Band gaps for a set of crystals that contain oxygen

For this exercise I calculated the band gaps of 17 crystals that contain oxygen with PBEsol+D3(BJ), running GPAW 26.7.0, and collected the results in the table below. For the structures themselves I relied on a prior relaxation with r2SCAN. Only the mean atomic mass is not a calculated result here. The formula determines it.

```
crystal            band gap (eV)  mean atomic mass (u)
LiInPb2O6 (P-31m)          0.000                 63.22
ZnGa2In2CuO8 (Pm)          0.000                 44.71
LiAg3O2 (Pn-3m)            0.000                 60.42
Ba2CdGeO5 (Pmm2)           0.000                 59.97
Zn2CdSnO4 (P3m1)           0.000                 53.23
Cu5Au3O4 (C2)              0.257                 81.05
In2O3 (P3_121)             0.287                 55.53
SiGe2SnO8 (Imm2)           1.621                 35.00
GeO2 (Pbcn)                2.029                 34.88
NaCdBO3 (C2/c)             2.052                 32.37
NaNO2 (Imm2)               2.362                 17.25
SrSnO3 (P6_3mc)            2.398                 50.87
SrCaO2 (P4/nmm)            3.378                 39.92
SiGeO4 (P-6m2)             4.240                 27.45
MgBe3O4 (I-42m)            5.699                 14.42
SiO2 (P3_221)              5.862                 20.03
SiO2 (Fd-3m)               6.614                 20.03
```

Averaged over the 4 crystals that contain silicon, the band gap is 4.584 eV, against 1.420 eV for the rest. I see a tendency for mean atomic mass and band gap to move in opposite directions, with some exceptions. Not every pair fits. The band gap of Cu5Au3O4 is larger than that of ZnGa2In2CuO8 (0.257 eV against 0.000 eV), although the mean atomic mass of Cu5Au3O4 is higher (81.05 u against 44.71 u). I also find an exception in SrSnO3 and SiGe2SnO8. With a higher mean atomic mass than SiGe2SnO8 (50.87 u versus 35.00 u), SrSnO3 still has a larger band gap, 2.398 eV versus 1.621 eV. Keep in mind that PBEsol+D3(BJ) usually gives band gaps that are smaller than measured.